The table lists minimum direct gaps for 7 crystals that contain boron, calculated with r2SCAN+D4 in VASP 6.6.1. Atomic positions and cell parameters were taken from a preceding PBE+D3(BJ) relaxation. The column for mean atomic mass is derived from the composition alone.

| crystal | structure | minimum direct gap (eV) | mean atomic mass (u) |
|---|---|---|---|
| AlB3N4 | Pmm2 | 3.3 | 14.43 |
| AlB3P4 | Imm2 | 1.2 | 22.91 |
| InB7N8 | Imm2 | 0.6 | 18.91 |
| AlBN2 | R3 | 2.6 | 16.45 |
| AlB5N6 | P-62m | 4.4 | 13.76 |
| AlB3As4 | Imm2 | 1.0 | 44.89 |
| AlB7N8 | Imm2 | 3.4 | 13.42 |

On the whole, mean atomic mass decreases as minimum direct gap increases. Entries with a larger minimum direct gap mostly show a lower mean atomic mass. The tendency does not hold for AlB3P4 compared with InB7N8. Although the minimum direct gap of AlB3P4 is larger (1.2 eV against 0.6 eV), its mean atomic mass, 22.91 u, is higher than the 18.91 u of InB7N8. The largest minimum direct gap in the table belongs to AlB5N6 (4.4 eV), the smallest to InB7N8 (0.6 eV).